## Table of elastic constant C44, density of states near the Fermi level and elastic constant C11 for crystals that contain arsenic

Calculated here with PBEsol in VASP: elastic constant C44, density of states near the Fermi level and elastic constant C11 of 10 crystals that contain arsenic, one row per crystal. The column for mean atomic mass is fixed by each formula and was not calculated.

| crystal | C44 (GPa) | DOS within 0.2 eV of the Fermi level (states/eV per atom) | mean atomic mass (u) | C11 (GPa) |
|---|---|---|---|---|
| TiAs (rock salt) | 40.9 | 0.75 | 61.39 | 308 |
| CoAs (NiAs type) | 113.5 | 0.62 | 66.93 | 269 |
| SrPdPtAs2 (P4/nmm) | 36.1 | 0.56 | 107.79 | 146 |
| GaAlAs2 (P4/mmm) | 8.4 | 0.49 | 61.64 | 124 |
| Sc2AsS (R-3m) | 83.5 | 0.37 | 49.22 | 178 |
| AlIn2AsN2 (I-4m2) | 26.7 | 0.12 | 59.93 | 166 |
| In2BSb2As (I-4m2) | 35.8 | 0.12 | 93.15 | 88 |
| YAs (rock salt) | 38.9 | 0.12 | 81.91 | 201 |
| In2BAsP2 (I-4m2) | 38.0 | 0.08 | 62.89 | 119 |
| CaYAsS (P4/mmm) | 38.6 | 0.04 | 58.99 | 132 |

Sorting by elastic constant C11 roughly sorts by elastic constant C44 as well, with a higher elastic constant C11 usually meaning a higher elastic constant C44. Not every pair follows the tendency. The elastic constant C11 of AlIn2AsN2 is higher than that of In2BAsP2 (166 GPa versus 119 GPa), while its elastic constant C44 of 26.7 GPa is lower than the 38.0 GPa of In2BAsP2. The highest elastic constant C44 in the table belongs to CoAs (113.5 GPa), the lowest elastic constant C44 to GaAlAs2 (8.4 GPa).